This table holds calculated densities of states near the Fermi level for 7 crystals that contain arsenic. The calculations used PBEsol+D3(BJ) and were run in Quantum ESPRESSO. The crystal structures used here had been relaxed beforehand with r2SCAN. The mean atomic mass is fixed by the formula of each crystal, so it is not an output of the calculations.

| crystal | DOS within 0.2 eV of the Fermi level (states/eV per atom) | mean atomic mass (u) |
|---|---|---|
| AlBAs2 (P-3m1) | 0.363 | 47 |
| Ga2AsN (Pmn2_1) | 0.036 | 57 |
| Ga2AsN (R3m) | 0.123 | 57 |
| GaAlAs2 (P-3m1) | 0.373 | 62 |
| In2BAsP2 (P3m1) | 0.064 | 63 |
| Ga3SbAs2P2 (Cm) | 0.087 | 68 |
| AlInAs2 (P-3m1) | 0.382 | 73 |

Knowing the mean atomic mass of a crystal in this set says little about its density of states near the Fermi level. In this set, AlInAs2 has the highest density of states near the Fermi level and Ga2AsN (Pmn2_1) the lowest density of states near the Fermi level, with values of 0.382 states/eV per atom and 0.036 states/eV per atom. For GaAlAs2 the density of states near the Fermi level is 0.373 states/eV per atom and for In2BAsP2 it is 0.064 states/eV per atom, a clear difference, even though their mean atomic mass values, 62 u and 63 u, are nearly the same.